## Calculated distance to the site's neighbours and change in volume per atom of point defects in crystals that contain tantalum

We consider 18 point defects in crystals that contain tantalum. Their distance to the site's neighbours and change in volume per atom, given in the table, are results of SevenNet-l3i5 calculations carried out in SevenNet 0.13.0.

| crystal | crystal structure | defect | mean distance to neighbours (Å) | change in volume (%) |
|---|---|---|---|---|
| TaNb6C7 | R-3m | 16.7% Bi | 2.898 | 9.4 |
| TaNbN2 | P-3m1 | 12.5% S | 2.389 | 4.4 |
| Ta2NbC3 | P-3m1 | P-doped, cell of 24 atoms | 2.441 | 3.8 |
| TaCu3S4 | P-43m | 12.5% Cl | 2.730 | 2.6 |
| TaC | rock salt | Cl-doped, cell of 32 atoms | 2.448 | 2.0 |
| Ba3SrTa2O9 | P6_3/m | S-doped, cell of 30 atoms | 2.656 | 1.3 |
| YTaO4 | P2/c | 12.5% N | 1.998 | 1.0 |
| Ba2TiTaO6 | P4/mmm | F-doped, cell of 30 atoms | 2.238 | 0.9 |
| TaNbP2 | Imm2 | 6.25% As | 2.578 | 0.6 |
| Ta2NbRu3 | P4/mmm | Sn-doped, cell of 24 atoms | 2.993 | 0.6 |
| ScTaB4 | Pmmm | Hf-doped, cell of 24 atoms | 2.488 | 0.0 |
| TaMoCN | P3m1 | W-doped, cell of 32 atoms | 2.248 | −0.2 |
| TaAl4Ir5 | P4/mmm | Ti-doped, cell of 40 atoms | 2.834 | −0.2 |
| HfTaAlC | P-3m1 | Zn-doped, cell of 32 atoms | 3.078 | −0.2 |
| Ta4NbC5 | I4/mmm | 10% N | 2.251 | −0.4 |
| TaNb7N8 | Pmm2 | 14.3% V | 2.178 | −1.4 |
| HfTa2C3 | P-3m1 | Ti-doped, cell of 24 atoms | 2.255 | −1.5 |
| TaBe2 | cubic Laves | Cu-doped, cell of 24 atoms | 2.741 | −2.2 |

Among these crystals, TaNb6C7 with 16.7% Bi has the largest change in volume per atom and Cu-doped TaBe2 the smallest. In this table, the change in volume per atom and the distance to the site's neighbours show no clear relation to each other.